### Results for crystals with the cubic perovskite structure: elastic constant C11, Poisson's ratio and Young's modulus

Calculations with HSE06 in VASP 6.6.1 were made for 10 crystals with the cubic perovskite structure, and the elastic constant C11, Poisson's ratio and Young's modulus obtained from them are listed below.

```
crystal,C11 (GPa),Poisson's ratio,Young's modulus (GPa)
CaSiO3,395,0.22,415
CaGeO3,357,0.23,330
SrTiO3,356,0.23,308
KTaO3,470,0.24,340
SrSnO3,318,0.25,249
NaTaO3,495,0.26,314
LiTaO3,501,0.28,297
TaAgO3,468,0.30,275
CsPbBr3,46,0.31,23
LiPbBr3,47,0.35,17
```

As a tendency, the Young's modulus decreased across the table as the Poisson's ratio increased. An exception was found in LiTaO3 and SrSnO3. Although the Poisson's ratio was higher for LiTaO3 (0.28) than for SrSnO3 (0.25), the Young's modulus of LiTaO3 was higher: 297 GPa against 249 GPa.